## Crystals of two elements: volume per atom, density and minimum optical phonon frequency

This table lists 12 crystals of two elements. For each one it gives the volume per atom, density and minimum optical phonon frequency. All values were calculated with RPBE in VASP.

| crystal | volume per atom (Å³) | density (g/cm³) | min. optical phonon at Γ (cm⁻¹) |
|---|---|---|---|
| YAl3 (P6_3/mmc) | 20.2 | 3.5 | 121 |
| TiSi (Cmmm) | 14.9 | 4.2 | 125 |
| LiGa2 (fluorite) | 18.8 | 4.3 | 98 |
| SiGe3 (P-3m1) | 23.6 | 4.3 | 54 |
| SiGe7 (Pmm2) | 24.2 | 4.6 | 72 |
| Al2Mo (I4/mmm) | 15.7 | 5.3 | 234 |
| CdF2 (fluorite) | 14.5 | 5.7 | 176 |
| PbF2 (fluorite) | 18.3 | 7.4 | 77 |
| PdTe2 (CdI2 type) | 26.3 | 7.6 | 72 |
| CoGe (P2_13) | 12.8 | 8.6 | 129 |
| HfSi (Cmmm) | 18.1 | 9.5 | 88 |
| Hf2Cd (I4/mmm) | 22.6 | 11.5 | 80 |

Now compare the volume per atom with the minimum optical phonon frequency. A larger volume per atom mostly comes with a lower minimum optical phonon frequency. The trend isn't perfect. Compare YAl3 with PbF2. Volume per atom: 20.2 Å³ and 18.3 Å³. Minimum optical phonon frequency: 121 cm⁻¹ and 77 cm⁻¹. So YAl3 has the larger volume per atom, but its minimum optical phonon frequency is higher. One more case is Al2Mo against CoGe. The volume per atom goes 15.7 Å³ for Al2Mo and 12.8 Å³ for CoGe. The minimum optical phonon frequency goes 234 cm⁻¹ for Al2Mo and 129 cm⁻¹ for CoGe. So Al2Mo has the larger volume per atom, but its minimum optical phonon frequency is higher.